# Computed band gap, volume per atom and density of selected crystals of space group P-4m2

The band gap, volume per atom and density of 10 crystals of space group P-4m2 were obtained from WC calculations performed with Quantum ESPRESSO and are collected in the table. The mean atomic mass is not a result of the calculations but follows directly from the chemical formula.

```
crystal    band gap (eV)  volume per atom (Å³)  density (g/cm³)  mean atomic mass (u)
ZrHfO4              4.25                11.037             8.37                    56
ZrHfSe4             0.19                23.242             6.97                    98
AlGaBi2             0.00                31.843             6.71                   129
GaInN2              0.22                13.335             6.62                    53
ZnCdO2              0.00                13.853             6.29                    52
GaSbN2              0.00                14.612             6.24                    55
LiAgSnSb2           0.00                27.050             5.86                    95
ZrTiO4              2.40                10.440             5.38                    34
AlInAs2             0.67                25.244             4.80                    73
GaAlAs2             0.94                22.851             4.48                    62
```

The volume per atom and the mean atomic mass are found to rise together in most cases. ZnCdO2 goes against this: its volume per atom is larger than that of ZrHfO4 (13.853 Å³ against 11.037 Å³), yet its mean atomic mass is lower (52 u against 56 u).